### Crystals that contain phosphorus, minimum optical phonon frequency and bulk modulus from calculation

This table gives minimum optical phonon frequency and bulk modulus for 9 crystals that contain phosphorus, all values calculated with PBE in VASP 6.6.1.

```
crystal        structure  min. optical phonon at Γ (cm⁻¹)  bulk modulus (GPa)
Co2P        antifluorite                              296              222.39
TaWMo2P4            Pmm2                               75              218.96
Ga4AsP3            P-43m                               90               72.43
Al3SbAsP              Cm                               78               64.52
MgSnP2              P3m1                               66               51.98
GaIn2SbP2           P3m1                               35               51.20
In5SbAs2P2          Imm2                               39               48.98
Na2InCuP2          P-4m2                               45               43.10
Cs2Rb2PI            R-3m                               30                7.37
```

The highest bulk modulus, 222.39 GPa, belongs to Co2P, the lowest, 7.37 GPa, to Cs2Rb2PI. The bulk modulus broadly follows the minimum optical phonon frequency: crystals whose minimum optical phonon frequency is higher mostly have a higher bulk modulus. The tendency does not hold for Na2InCuP2 and GaIn2SbP2: the minimum optical phonon frequency of Na2InCuP2 is higher (45 cm⁻¹ against 35 cm⁻¹), while its bulk modulus is lower (43.10 GPa against 51.20 GPa).